For 9 crystals with the cubic perovskite structure, the lattice parameters a were calculated with PBE in VASP 6.6.1 and are given in the table. Unlike the other columns, the mean atomic mass needs no calculation beyond the formula.

| crystal | mean atomic mass (u) | a (Å) |
|---|---|---|
| KMgF3 | 24.1 | 4.042 |
| NaHgF3 | 56.1 | 4.560 |
| ZrMoS3 | 56.7 | 4.633 |
| IrRuSi3 | 75.5 | 4.501 |
| KTaSe3 | 91.4 | 5.109 |
| ZrHfSe3 | 101.3 | 5.113 |
| TiSnTe3 | 109.9 | 5.652 |
| SmGaTe3 | 120.6 | 5.361 |
| PdPtRu3 | 120.9 | 4.675 |

Mean atomic mass and lattice parameter a tend to rise together in this table. Compare PdPtRu3 with ZrHfSe3: mean atomic mass 120.9 u against 101.3 u, lattice parameter a 4.675 Å against 5.113 Å. The mean atomic mass of PdPtRu3 is higher, yet its lattice parameter a is smaller. The largest lattice parameter a in the table belongs to TiSnTe3 (5.652 Å), the smallest to KMgF3 (4.042 Å).